Crystals that contain hafnium compared by Debye temperature and elastic constant C44

For 9 crystals that contain hafnium, the table gives Debye temperature and elastic constant C44 as calculated with SevenNet-l3i5+D3(BJ) in SevenNet 0.13.0.

```
crystal        structure  elastic Debye temperature (K)  C44 (GPa)
Ba2Hf7Se16           R-3                            209       24.6
HfRhBi      half-Heusler                            202       35.7
HfTiPb2O6           P4mm                            339       38.6
HfZn2PbO6             R3                            377       50.7
HfTiPb2O6          Fm-3m                            407       64.5
BaCaHf2O6         P4/mmm                            478       65.0
HfTiZn2O6             R3                            480       67.6
HfZn2SiO6             R3                            570       99.6
HfSi5N8             R-3m                            896      171.2
```

Of the crystals in the table, HfSi5N8 has the highest Debye temperature, 896 K, and HfRhBi the lowest Debye temperature, 202 K. As a rule, a higher elastic constant C44 goes with a higher Debye temperature in this table. Compare HfRhBi with Ba2Hf7Se16: HfRhBi has the higher elastic constant C44, 35.7 GPa against 24.6 GPa, and still its Debye temperature (202 K) is lower than that of Ba2Hf7Se16 (209 K).